## Films that contain oxygen: electron affinity, minimum direct gap and mean nearest-neighbour distance

This page lists the electron affinity, minimum direct gap and mean nearest-neighbour distance of 7 films that contain oxygen. I calculated all values with PBE+D3 in CP2K 2026.2.

| crystal | crystal structure | film | electron affinity (eV) | minimum direct gap (eV) | mean nearest-neighbour distance (Å) |
|---|---|---|---|---|---|
| MgO(001) | – | 8 Å, Mg at the surface | 1.457 | 3.910 | 2.081 |
| SrCO3(010) | Pnma | 10.3 Å | 2.381 | 3.624 | 1.542 |
| SiGeO4(010) | Pc | 10.2 Å | 4.674 | 3.374 | 1.655 |
| MgZnO2(001) | – | 8 Å, Zn at the surface | 3.489 | 2.703 | 2.081 |
| Cd2As2O7(110) | C2/m | 16.7 Å | 5.464 | 1.946 | 1.815 |
| SnO2(0001) | P3_221 | 10.4 Å | 5.546 | 1.690 | 1.962 |
| GeSnO4(010) | Cmmm | 6.6 Å | 6.602 | 1.064 | 1.947 |

Of all entries, GeSnO4(010) has the largest electron affinity, at 6.602 eV, and MgO(001) has the smallest, at 1.457 eV. I see a general tendency for a larger minimum direct gap to go with a smaller electron affinity. One case against the trend: for SiGeO4(010) the minimum direct gap is 3.374 eV and the electron affinity is 4.674 eV, for MgZnO2(001) the minimum direct gap is 2.703 eV and the electron affinity is 3.489 eV. The larger minimum direct gap here comes with the larger electron affinity.